Listed below are 7 point defects in crystals that contain aluminium. For each, the defect formation energy and density of states near the Fermi level were calculated with PBE, using VASP 6.6.1.

| crystal | crystal structure | defect | defect formation energy (eV) | DOS within 0.4 eV of the Fermi level (states/eV per atom) |
|---|---|---|---|---|
| Zr10Al6O | P-31m | Al-on-Zr antisite (site 3 of 3), cell of 34 atoms | −0.18 | 0.82 |
| Ti2AlGa | Cmmm | Ga-on-Al antisite, cell of 32 atoms | −0.12 | 0.82 |
| Zn3Al5Au4 | P-42m | Au-on-Zn antisite (next to 2 Al, 4 Au and 4 Zn), cell of 24 atoms | 0.25 | 0.34 |
| LaAlGe | I4_1md | Ge-on-Al antisite, cell of 30 atoms | 0.27 | 0.37 |
| Al2RuB6 | R-3m | B-on-Al antisite, cell of 36 atoms | 0.43 | 0.22 |
| AlGaSbP | R3m | Ga-on-P antisite, cell of 28 atoms | 1.60 | 0.22 |
| AlFe3 | Fm-3m | Al vacancy, cell of 31 atoms | 2.49 | 0.86 |

These data show no clear dependence of the defect formation energy on the density of states near the Fermi level.